The table below lists the maximum shift of a host atom, outward shift of the neighbours and maximum gap near the Fermi level of 13 point defects in crystals that contain sulfur, calculated with LDA in VASP 6.6.1.

| crystal | crystal structure | defect | max. shift of a host atom (Å) | mean outward shift of neighbours (Å) | max. gap near the Fermi level (eV) |
|---|---|---|---|---|---|
| Sn4SeS7 | R3m | Se-on-Sn antisite (next to 6 S), cell of 24 atoms | 0.1 | -0.04 | 0.715 |
| MoS2 | – | Mo vacancy, sheet, cell of 35 atoms | 0.1 | 0.06 | 0.671 |
| ZnIn2S4 | spinel | In-on-Zn antisite, cell of 28 atoms | 0.1 | 0.11 | 1.058 |
| Lu2CdS4 | spinel | Lu vacancy, cell of 27 atoms | 0.2 | 0.02 | 0.966 |
| Zn2BeS3 | P3m1 | Zn vacancy (site 1 of 2), cell of 23 atoms | 0.2 | -0.13 | 2.781 |
| ZnCd3S4 | P3m1 | Cd vacancy (site 2 of 3), −2.4% biaxial strain in the (0001) plane, cell of 31 atoms | 0.3 | -0.25 | 1.147 |
| Mg2Zn3CdS6 | P3m1 | Zn vacancy (site 3 of 3), cell of 35 atoms | 0.4 | -0.07 | 1.823 |
| Zn2Cd2SeS3 | Pmm2 | S vacancy (next to 2 Cd and 2 Zn), cell of 31 atoms | 0.6 | -0.22 | 1.605 |
| MgZn2S3 | P3m1 | S vacancy (next to 4 Zn), +1% biaxial strain in the (0001) plane, cell of 23 atoms | 0.6 | -0.20 | 1.510 |
| Cd3TeS2 | P3m1 | Te vacancy, −3% biaxial strain in the (0001) plane, cell of 23 atoms | 0.6 | -0.32 | 0.457 |
| Hg2SeS | P-4m2 | Se vacancy, cell of 31 atoms | 0.7 | -0.69 | 0.435 |
| ZrSnS4 | Imma | Zr vacancy, cell of 23 atoms | 1.0 | -0.01 | 0.410 |
| Zn3CdSe3S | R3m | S vacancy, cell of 31 atoms | 1.1 | -0.21 | 1.728 |

The largest maximum gap near the Fermi level in the table belonged to the Zn vacancy in Zn2BeS3, at 2.781 eV, and the smallest to the Zr vacancy in ZrSnS4, at 0.410 eV. No clear relation between the maximum shift of a host atom and the maximum gap near the Fermi level was found in this table.